Calculated volume per atom, effective hole mass and density of crystals that contain tellurium

For 10 crystals that contain tellurium, the volume per atom, effective hole mass and density were calculated with rev-vdW-DF2 using CP2K. The results are tabulated below.

\begin{tabular}{lrrrr}
\hline
crystal & structure & volume per atom (Å³) & hole mass (mₑ) & density (g/cm³) \\
\hline
ZnCdTe2 & P3m1 & 32.9 & 0.142 & 5.5 \\
Rb2Pd3Te4 & Fddd & 31.6 & 0.662 & 5.8 \\
TaCuAg2Te4 & P-42m & 31.0 & 0.540 & 6.5 \\
LiZnPTe2Se2 & C2 & 28.1 & 0.587 & 4.4 \\
Sc4Te3Se3 & P2/m & 27.2 & 0.290 & 4.9 \\
WMo3Te5Se3 & Pm & 24.7 & 1.448 & 7.6 \\
WMoTe2S2 & Cm & 22.7 & 1.552 & 7.3 \\
WMoTeSe3 & P3m1 & 22.4 & 1.163 & 8.0 \\
W3MoTe4S4 & Pm & 22.2 & 1.076 & 8.0 \\
Mo4TeSe3S4 & Pm & 20.3 & 1.004 & 6.0 \\
\hline
\end{tabular}

Where the density was higher, the effective hole mass was usually larger too. Against this, W3MoTe4S4 had a higher density than WMoTe2S2 (8.0 g/cm³ and 7.3 g/cm³), while its effective hole mass was smaller (1.076 mₑ and 1.552 mₑ).